### The surface energy, mean nearest-neighbour distance and band gap of films that contain phosphorus from calculation

I calculated the surface energy, mean nearest-neighbour distance and band gap of 8 films that contain phosphorus with LDA, using CP2K, and collect the results in the table below.

| crystal | crystal structure | film | surface energy (J/m²) | mean nearest-neighbour distance (Å) | band gap (eV) |
|---|---|---|---|---|---|
| YPO4(110) | I4_1/amd | 7.3 Å | 1.212 | 1.6589 | 4.6 |
| BP(110) | zinc blende | 9.6 Å | 2.409 | 1.9105 | 0.4 |
| Al2PN(11-20) | P3m1 | 8.7 Å | 0.502 | 1.9604 | 1.1 |
| CaGeBP(100) | P4/nmm | 6.0 Å | 0.909 | 2.1945 | 0.0 |
| CaCo2P2(100) | I4/mmm | 5.7 Å | 1.738 | 2.2647 | 0.0 |
| Ga3As2P(010) | Imm2 | 17.8 Å | 0.818 | 2.3683 | 0.8 |
| MoP(11-20) | WC type | 6.4 Å | 2.884 | 2.3822 | 0.0 |
| GaAlP2(001) | Pmmn | 14.4 Å | 0.772 | 2.4619 | 0.0 |

The band gap and the mean nearest-neighbour distance broadly run against each other in this table. A larger band gap usually comes with a smaller mean nearest-neighbour distance. The trend breaks down for Ga3As2P(010) relative to CaGeBP(100). Its band gap is larger, at 0.8 eV against 0.0 eV, but its mean nearest-neighbour distance is larger, at 2.3683 Å against 2.1945 Å.